**Computed shear modulus and elastic constant C13 for crystals that contain indium**

For 9 crystals that contain indium, the shear modulus and elastic constant C13 were calculated with SevenNet-0 in SevenNet and are given below.

```
crystal             shear modulus (GPa)  C13 (GPa)
GaInSe3 (P6_3/mmc)                12.37       40.1
In2AsP (R3m)                      22.24       32.1
GaIn3Sb2P2 (R3m)                  15.96       29.7
In3SbAs2 (P3m1)                   13.44       30.1
Hf6In5 (P6_3/mmc)                 25.58       82.0
Zn2InAgS4 (I-42m)                 20.53       51.5
AlInCo2Cu2 (P3m1)                 41.30       73.2
AlInAsP (P3m1)                    26.40       42.8
AlInSbAs (P3m1)                   17.14       35.0
```

The elastic constant C13 ranges from 29.7 GPa for GaIn3Sb2P2 to 82.0 GPa for Hf6In5. Crystals with a higher elastic constant C13 tend to have a higher shear modulus as well. GaInSe3 and In2AsP do not follow this: GaInSe3 has the higher elastic constant C13 (40.1 GPa against 32.1 GPa), but its shear modulus is lower (12.37 GPa against 22.24 GPa). These calculations do not show whether all of these crystals can be made. Some exist only on paper.